# Calculated maximum atomic spin moments for crystals of space group Pmn2_1

The table below lists maximum atomic spin moments for 9 crystals of space group Pmn2_1, calculated with PBEsol in GPAW 26.7.0. Before these calculations, all structures were relaxed with PBE. The mean atomic masses were worked out from the formulas alone.

<table>
<tr><th>crystal</th><th>max. spin moment of an atom (μB)</th><th>mean atomic mass (u)</th></tr>
<tr><td>MnCo2WP2</td><td>2.7</td><td>70</td></tr>
<tr><td>MnCdS2</td><td>4.2</td><td>58</td></tr>
<tr><td>Co2SiGe</td><td>0.3</td><td>55</td></tr>
<tr><td>MnFeNi2P2</td><td>2.0</td><td>48</td></tr>
<tr><td>Cr2AsP</td><td>0.3</td><td>52</td></tr>
<tr><td>VWO4</td><td>1.4</td><td>50</td></tr>
<tr><td>CuSO4</td><td>0.4</td><td>27</td></tr>
<tr><td>Fe2OF3</td><td>3.9</td><td>31</td></tr>
<tr><td>FeCoB2</td><td>1.2</td><td>34</td></tr>
</table>

Across these crystals, the maximum atomic spin moment does not follow the mean atomic mass in any obvious way. The 3 crystals that contain manganese have a mean maximum atomic spin moment of 3.0 μB, the others one of 1.2 μB.